We calculated the Fermi velocities for 9 crystals of space group R3m and collected the results in the table below. The method was optB88-vdW, and the program was VASP 6.6.1. Before these calculations, the crystal structures had been relaxed with PBEsol. Note for beginners: the mean atomic mass was obtained from the chemical formula alone, not from the calculations.

| crystal | mean atomic mass (u) | mean Fermi velocity (×10⁵ m/s) |
|---|---|---|
| ZrNbCN | 52.5 | 6.613 |
| TiNbCN | 41.7 | 6.256 |
| NbSi2B | 40.0 | 5.439 |
| Hg2PF | 112.8 | 5.331 |
| InAgPI | 95.1 | 5.077 |
| GeSn2C | 80.5 | 4.450 |
| NbCrCN | 42.7 | 3.517 |
| InCuSO | 56.6 | 3.432 |
| Co2NF | 37.7 | 2.251 |

We also compared the Fermi velocity with the mean atomic mass, but in this table the two showed no clear relation.